# Table of elastic constant C33 and bulk modulus for crystals of space group P3m1

Below are the elastic constant C33 and bulk modulus of 7 crystals of space group P3m1. The calculations used MACE-MPA-0 as implemented in MACE.

```json
[
  {"crystal": "ScAlN2", "C33 (GPa)": 201.1, "bulk modulus (GPa)": 162},
  {"crystal": "Ti4WMo3C4N4", "C33 (GPa)": 540.6, "bulk modulus (GPa)": 301},
  {"crystal": "HfTiN2", "C33 (GPa)": 427.4, "bulk modulus (GPa)": 264},
  {"crystal": "VAlC2", "C33 (GPa)": 187.4, "bulk modulus (GPa)": 157},
  {"crystal": "AlInBAs3", "C33 (GPa)": 128.5, "bulk modulus (GPa)": 69},
  {"crystal": "TiNb3SiC3", "C33 (GPa)": 298.1, "bulk modulus (GPa)": 224},
  {"crystal": "Fe2NiMo2Si4", "C33 (GPa)": 220.0, "bulk modulus (GPa)": 164}
]
```

The order by bulk modulus and the order by elastic constant C33 agree for every crystal in the table. For the 3 entries that contain titanium, the mean elastic constant C33 comes to 422.0 GPa. The other entries average 184.2 GPa. The elastic constant C33 is highest for Ti4WMo3C4N4, at 540.6 GPa, and lowest for AlInBAs3, at 128.5 GPa.